### A comparison of sheets that contain silicon by ionisation energy, band gap and mean nearest-neighbour distance

In the table I have put together the ionisation energy, band gap and mean nearest-neighbour distance of 7 sheets that contain silicon. I calculated every value myself in SIESTA at the PBEsol+D3(BJ) level.

```
crystal,ionisation energy (eV),band gap (eV),mean nearest-neighbour distance (Å)
SiGeSn2Se6S2,5.825,0.36,2.50
Hg3SiPb2Cl18,7.282,1.12,2.49
Cd3SiPb2Cl18,7.465,1.27,2.48
SiGeSn2Se4S4,5.956,0.40,2.46
Mg3SiPb2Cl18,7.672,1.42,2.43
SiGeSn2S8,6.252,0.68,2.40
Zn3SiPb2Cl18,7.489,1.30,2.39
```

Every crystal keeps its place in the order whether I sort by band gap or by ionisation energy. The band gap ranges from 0.36 eV for SiGeSn2Se6S2 to 1.42 eV for Mg3SiPb2Cl18.